## Crystals that contain titanium: densities of states near the Fermi level

In VASP, with rev-vdW-DF2, the densities of states near the Fermi level were calculated for 9 crystals that contain titanium, and the table reports the results. Before these calculations, all structures were relaxed with LDA. Unlike the other columns, the mean atomic mass comes from the formula rather than from the calculations.

| crystal | mean atomic mass (u) | DOS within 0.2 eV of the Fermi level (states/eV per atom) |
|---|---|---|
| LiTiS2 (P-3m1) | 30 | 0.48 |
| TiN (rock salt) | 31 | 0.40 |
| TiSi (Pnma) | 38 | 0.29 |
| TiIrO4 (Cmmm) | 51 | 0.36 |
| Ti2NiCu (P2_1/m) | 54 | 0.65 |
| Ti2CoCu (P2_1/m) | 55 | 1.01 |
| Ti2VCu3 (P3m1) | 56 | 0.89 |
| Ti2CuRu (P2_1/m) | 65 | 0.82 |
| Ti2CuIr (P2_1/m) | 88 | 0.89 |

Among these crystals, Ti2CoCu has the highest density of states near the Fermi level, at 1.01 states/eV per atom, while TiSi has the lowest, at 0.29 states/eV per atom. In general, a higher density of states near the Fermi level goes with a higher mean atomic mass in this table. With a density of states near the Fermi level of 0.48 states/eV per atom, LiTiS2 exceeds TiSi (0.29 states/eV per atom) in this respect, yet the mean atomic mass of LiTiS2, 30 u, is lower than that of TiSi, 38 u. On average, the density of states near the Fermi level is 0.85 states/eV per atom for the 5 crystals that contain copper and 0.38 states/eV per atom for the rest.